### A comparison of density of states near the Fermi level and Fermi velocity among crystals that contain boron

For 6 crystals that contain boron, the density of states near the Fermi level and Fermi velocity were calculated with HSE06 using the unnamed code, and the results are collected in the following table. The crystal structures used here had been relaxed beforehand with r2SCAN.

```
crystal  structure  DOS within 0.2 eV of the Fermi level (states/eV per atom)  mean Fermi velocity (×10⁵ m/s)
BAs      rock salt                                                       0.34                          13.940
BP       rock salt                                                       0.33                          12.740
VB2         P6/mmm                                                       0.31                           6.129
BAs      NiAs type                                                       0.27                          12.734
BP       NiAs type                                                       0.22                          12.155
MgB2        P6/mmm                                                       0.20                           9.298
```

In these crystals, a higher Fermi velocity generally goes along with a higher density of states near the Fermi level. The trend does not hold for every pair. For BP (NiAs type) the Fermi velocity is 12.155 ×10⁵ m/s, higher than the 6.129 ×10⁵ m/s of VB2, but the density of states near the Fermi level of BP (NiAs type) is 0.22 states/eV per atom, which is lower than the 0.31 states/eV per atom found for VB2.